**Data on longitudinal speed of sound, lattice parameter b and density for crystals of space group Fmm2**

Calculations with GFN1-xTB in tblite 0.8.0 give the longitudinal speed of sound, lattice parameter b and density of 9 crystals of space group Fmm2, collected in the table.

```
crystal        longitudinal speed of sound (km/s)    b (Å)  density (g/cm³)
Al2Ga2AsP3                                   5.64   7.9368            3.406
Al2Ga2As3P                                   5.05   7.9982            4.148
Ga3InAs2P2                                   4.80   8.1235            4.715
Al2Ga5InSb2P6                                5.14   8.1549            4.147
Si2Ge3Sn3                                    4.57   8.4867            4.919
Si3Sn                                        5.78   9.7775            3.311
Si2GeSn                                      5.07   9.8166            3.962
Ge3Sn                                        4.22  10.0107            5.127
Si9Ge2Sn                                     6.27  11.9928            2.957
```

In most cases, the longitudinal speed of sound is lower where the density is higher. The trend does not hold for Al2Ga5InSb2P6 and Si2GeSn. Although the density of Al2Ga5InSb2P6 is higher (4.147 g/cm³ versus 3.962 g/cm³), its longitudinal speed of sound, 5.14 km/s, is higher than that of Si2GeSn, 5.07 km/s. Si9Ge2Sn has the highest longitudinal speed of sound in the table at 6.27 km/s, while Ge3Sn has the lowest at 4.22 km/s.